Each of the 8 films with (11-20) faces in this table has its maximum atomic spin moment, density of states near the Fermi level and surface energy given, calculated with PBE in GPAW.

```
crystal         crystal structure   film  max. spin moment of an atom (μB)  DOS within 0.2 eV of the Fermi level (states/eV per atom)  surface energy (J/m²)
TiMnSb2(11-20)              P-3m1  4.0 Å                               3.7                                                      0.531                   0.72
MnFeSe2(11-20)              P-3m1  5.7 Å                               3.7                                                      0.870                   0.61
FeCo(11-20)                  R-3m  7.6 Å                               2.9                                                      1.233                   2.38
Co2Ir(11-20)            CdI2 type  5.3 Å                               1.9                                                      1.349                   2.49
AlCoCu(11-20)                P3m1  6.7 Å                               1.6                                                      0.758                   1.64
AlCo(11-20)                  R-3m  6.8 Å                               1.1                                                      0.973                   1.86
Co3Ge2(11-20)               P-6m2  7.9 Å                               1.1                                                      1.074                   1.42
NiPt(11-20)                  R-3m  9.5 Å                               0.9                                                      1.582                   1.98
```

Crystals with a higher surface energy mostly have a higher density of states near the Fermi level too. Compare TiMnSb2(11-20) and MnFeSe2(11-20). The surface energy of TiMnSb2(11-20) is higher, 0.72 J/m² against 0.61 J/m², but its density of states near the Fermi level is lower: 0.531 states/eV per atom against 0.870 states/eV per atom. The density of states near the Fermi level ranges from 0.531 states/eV per atom for TiMnSb2(11-20) up to 1.582 states/eV per atom for NiPt(11-20).